## Table of mean nearest-neighbour distance and minimum direct gap for crystals that contain tungsten

The table lists the mean nearest-neighbour distance and minimum direct gap of 6 crystals that contain tungsten, calculated with HSE06+D3 in VASP 6.6.1.

| crystal | structure | mean nearest-neighbour distance (Å) | minimum direct gap (eV) |
|---|---|---|---|
| HfW2O8 | P-3m1 | 1.79 | 5.32 |
| WS2 | R3m | 2.39 | 2.42 |
| WS2 | P6_3/mmc | 2.39 | 2.32 |
| WSe2 | P6_3/mmc | 2.51 | 2.04 |
| W2TeSe2S | P3m1 | 2.51 | 1.29 |
| WMoS4 | Cm | 2.38 | 2.22 |

The minimum direct gap is largest for HfW2O8 and smallest for W2TeSe2S, at 5.32 eV and 1.29 eV respectively. The table shows a broad inverse relation between mean nearest-neighbour distance and minimum direct gap: a larger mean nearest-neighbour distance usually accompanies a smaller minimum direct gap. A deviation: WS2 (R3m) has mean nearest-neighbour distance 2.39 Å and minimum direct gap 2.42 eV, while WMoS4 has mean nearest-neighbour distance 2.38 Å and minimum direct gap 2.22 eV. Although the mean nearest-neighbour distance of WS2 (R3m) is larger, its minimum direct gap is larger.